For 8 crystals of space group Amm2 that contain nitrogen, we calculated band gap and formation energy with LDA as implemented in CP2K, and the results are collected below. The mean atomic mass column is not a result of the calculations but follows from the formula.

| crystal | band gap (eV) | formation energy (eV/atom) | mean atomic mass (u) |
|---|---|---|---|
| Ga2PN | 0.000 | 0.03 | 46 |
| GaB5As2N4 | 0.000 | -0.20 | 27 |
| InBN2 | 0.652 | -0.25 | 38 |
| AlGaIn2AsN3 | 0.000 | -0.29 | 55 |
| Al2In2As3N | 0.000 | -0.32 | 65 |
| B2PN | 0.872 | -0.35 | 17 |
| Al2B4P3N3 | 0.435 | -0.41 | 19 |
| Zr3TiN4O2 | 1.079 | -2.41 | 41 |

- Taking the 3 crystals that contain gallium on their own gives a mean band gap of 0.000 eV, against 0.608 eV for the others.
- There is a clear tendency in the table for a higher formation energy to come with a smaller band gap.
- The tendency does not hold for InBN2 compared with Al2In2As3N. Although the formation energy of InBN2 is higher, at -0.25 eV/atom against -0.32 eV/atom, its band gap of 0.652 eV is larger than the 0.000 eV of Al2In2As3N.

As a rule, LDA underestimates band gaps compared with measurement.